For 9 crystals that contain silicon, the table gives the volume per atom and shear modulus as calculated with rigid-ion Morse using LAMMPS 22 Jul 2025.

| crystal | structure | volume per atom (Å³) | shear modulus (GPa) |
|---|---|---|---|
| Si3GeO8 | Immm | 8.620 | 147.95 |
| TiSi2GeO8 | Pm | 9.115 | 133.89 |
| Si2GeSnO8 | C2/m | 9.444 | 134.25 |
| Mg2SiO4 | spinel | 9.679 | 98.75 |
| Zn2SiSnO6 | P2_1/c | 9.698 | 98.83 |
| Mg4SiGeSn2O12 | R3 | 10.213 | 99.93 |
| ZnSi2GeO7 | C2 | 10.415 | 80.68 |
| SiO2 | P6_222 | 13.846 | 20.33 |
| SiO2 | C2 | 17.853 | 18.85 |

A higher shear modulus mostly goes with a smaller volume per atom. Mg4SiGeSn2O12 has a higher shear modulus than Mg2SiO4 (99.93 GPa against 98.75 GPa). Its volume per atom, at 10.213 Å³, is nevertheless larger than the 9.679 Å³ of Mg2SiO4.

The largest volume per atom is found for SiO2 (C2) and the smallest for Si3GeO8, with 17.853 Å³ and 8.620 Å³. A mean volume per atom of 9.561 Å³ holds for the 5 crystals that contain germanium, and one of 12.769 Å³ for the others.